## Crystals that contain tantalum: calculated volume per atom and density

Using r2SCAN as implemented in VASP 6.6.1, we computed the volume per atom and density of 7 crystals that contain tantalum. The table below summarizes these values.

```
crystal      structure  volume per atom (Å³)  density (g/cm³)
HfTa2V4N7         C2/m                  9.90            10.09
HfTaW2N4          Pmm2                 10.69            15.20
Ti2TaNbC4          R3m                 10.72             8.09
TaCo6Mo         P4/mmm                 11.45            11.43
TaAl5Pt2        I4/mmm                 15.29             9.58
Ta2Nb4S15           Cm                 23.16             4.15
Cs2Ta2Se3S3       P3m1                 30.39             5.25
```

Crystals with a higher density tend to have a smaller volume per atom. The trend does not hold for HfTaW2N4 and HfTa2V4N7. Although the density of HfTaW2N4, 15.20 g/cm³, is higher than that of HfTa2V4N7, 10.09 g/cm³, its volume per atom is larger, at 10.69 Å³ against 9.90 Å³. That HfTaW2N4 is denser than HfTa2V4N7 despite its larger volume per atom is explained by the mass of its atoms, which average 98 u against 60 u.